**Effective hole mass, formation energy and mean nearest-neighbour distance of crystals of four elements**

The table lists the effective hole mass, formation energy and mean nearest-neighbour distance of 10 crystals of four elements, calculated with PBE in CP2K 2026.2.

| crystal | hole mass (mₑ) | formation energy (eV/atom) | mean nearest-neighbour distance (Å) |
|---|---|---|---|
| YV2BiO8 (I-4) | 1.5 | -2.4647 | 1.8553 |
| BaSrTi2O6 (Cm) | 1.5 | -3.1286 | 2.0476 |
| CsLiTa2O6 (R3m) | 1.7 | -2.5371 | 2.0095 |
| YBiTeO2 (I4mm) | 0.4 | -1.9182 | 2.5213 |
| TiSi2SnO8 (Immm) | 1.8 | -2.2565 | 1.8499 |
| Hf2SiGeO8 (Cmm2) | 2.1 | -2.6966 | 1.8879 |
| TiGe2SnO6 (P4/mmm) | 1.5 | -1.4166 | 2.1292 |
| Si4SN4O (Cm) | 2.3 | -1.2312 | 1.7497 |
| CaMg2AsN (C2/m) | 0.3 | -0.6974 | 2.2731 |
| BaSrZr2O6 (Cmmm) | 1.2 | -3.2793 | 2.2555 |

For the majority of entries, a larger mean nearest-neighbour distance is accompanied by a smaller effective hole mass. CsLiTa2O6 and YV2BiO8 depart from this tendency. CsLiTa2O6 has the larger mean nearest-neighbour distance (2.0095 Å against 1.8553 Å), yet its effective hole mass (1.7 mₑ) is larger than that of YV2BiO8 (1.5 mₑ).